**Mean nearest-neighbour distance, minimum optical phonon frequency and lattice thermal conductivity at 300 K of crystals that contain aluminium: calculated values**

In the table, calculated values of the mean nearest-neighbour distance, minimum optical phonon frequency and lattice thermal conductivity at 300 K are given for 15 crystals that contain aluminium. The calculations were performed with the unnamed plane-wave code at the PBEsol level.

```
crystal,mean nearest-neighbour distance (Å),min. optical phonon at Γ (cm⁻¹),lattice thermal conductivity at 300 K (W/(m K))
AlN (NiAs type),2.0383,198,52.4
Al5InAs6 (P3m1),2.4721,35,22.4
Al2Ga3N5 (Imm2),1.9120,131,89.6
Al3InN4 (Pmm2),1.9232,138,78.7
Al2Ga3P5 (Imm2),2.3584,83,38.2
AlGa2SbAs2 (P3m1),2.4817,46,20.7
AlGaInSb3 (Imm2),2.6895,41,12.4
AlGa2InSb4 (Amm2),2.6719,33,12.9
Al2Ga3As5 (Imm2),2.4511,64,28.2
Al3Sb2P (Imm2),2.4729,61,29.4
AlGaInAs3 (Imm2),2.4894,56,16.9
GaAl3N4 (R3m),1.8987,125,123.5
GaAl3As4 (R3m),2.4547,52,37.5
Al2Ga3Sb5 (Imm2),2.6493,47,28.6
Al5GaAs6 (P3m1),2.4555,42,41.3
```

Of all entries, GaAl3N4 has the highest lattice thermal conductivity at 300 K and AlGaInSb3 the lowest, with 123.5 W/(m K) and 12.4 W/(m K) respectively. A tendency is observed for the lattice thermal conductivity at 300 K to be lower where the mean nearest-neighbour distance is larger. Al3Sb2P goes against this: its mean nearest-neighbour distance is larger than that of Al2Ga3As5 (2.4729 Å against 2.4511 Å), yet its lattice thermal conductivity at 300 K is higher (29.4 W/(m K) against 28.2 W/(m K)). An exception is likewise recorded for Al2Ga3Sb5 relative to Al5InAs6. The larger mean nearest-neighbour distance belongs to Al2Ga3Sb5, at 2.6493 Å against 2.4721 Å, yet a lattice thermal conductivity at 300 K of 28.6 W/(m K) is obtained for Al2Ga3Sb5, which is higher than the 22.4 W/(m K) of Al5InAs6. The mean lattice thermal conductivity at 300 K is 86.0 W/(m K) for the 4 crystals that contain nitrogen and 26.2 W/(m K) for those that do not.